**Calculated density of states near the Fermi level and distance to the site's neighbours for point defects in crystals that contain sulfur**

Here are 6 point defects in crystals that contain sulfur with their density of states near the Fermi level and distance to the site's neighbours, calculated with PBEsol using GPAW.

| crystal | crystal structure | defect | DOS within 0.4 eV of the Fermi level (states/eV per atom) | mean distance to neighbours (Å) |
|---|---|---|---|---|
| Al2CS | R3m | 25% P | 0.20 | 1.7791 |
| TiS2 | – | 6.25% Ta, sheet | 0.29 | 2.4331 |
| TaS2 | – | 14.3% Nb, sheet | 0.44 | 2.4886 |
| NiS2 | Pa-3 | 25% Sn | 0.68 | 2.6858 |
| YS | rock salt | Te-doped, cell of 32 atoms | 0.45 | 2.9169 |
| LaS | rock salt | 3.7% Se | 0.50 | 2.9709 |

Crystals with a larger distance to the site's neighbours mostly have a higher density of states near the Fermi level as well, though not in every case. Te-doped YS doesn't follow this. Its distance to the site's neighbours is larger than that of NiS2 with 25% Sn (2.9169 Å against 2.6858 Å), yet its density of states near the Fermi level, 0.45 states/eV per atom, is lower than the 0.68 states/eV per atom of NiS2 with 25% Sn.